The table lists the maximum gap near the Fermi level, outward shift of the neighbours and maximum shift of a host atom of 9 point defects in crystals that contain oxygen. All values were calculated with PBE+D3(BJ) in the unnamed code.

```
crystal,crystal structure,defect,max. gap near the Fermi level (eV),mean outward shift of neighbours (Å),max. shift of a host atom (Å)
MgSnO2,Pm,"Mg vacancy (site 1 of 3), cell of 23 atoms",0.949,0.298,1.03
LiHO,P4/nmm,"Li vacancy, cell of 47 atoms",4.412,0.173,0.33
NbI2O,C2,"Nb vacancy, cell of 31 atoms",0.402,0.126,0.47
NiO2,P-3m1,"Ni vacancy, cell of 26 atoms",0.214,0.114,0.12
SnPbO3,Cmcm,"Pb-on-Sn antisite, cell of 30 atoms",1.514,0.091,0.10
ZnSn3O4,Pmm2,"Zn-on-Sn antisite (site 2 of 2), cell of 32 atoms",0.915,0.033,0.04
MgSn5O6,Cm,"O vacancy (site 2 of 3), cell of 35 atoms",0.218,-0.027,0.12
Te6Br2O11,Cmcm,"O vacancy (site 1 of 4), cell of 37 atoms",1.898,-0.145,0.15
Bi2SeO5,Aem2,"O vacancy (site 4 of 6), cell of 31 atoms",1.558,-0.168,0.46
```

Plotted against the maximum shift of a host atom, the maximum gap near the Fermi level shows no clear pattern. The maximum gap near the Fermi level spans from 0.214 eV for the Ni vacancy in NiO2 to 4.412 eV for the Li vacancy in LiHO.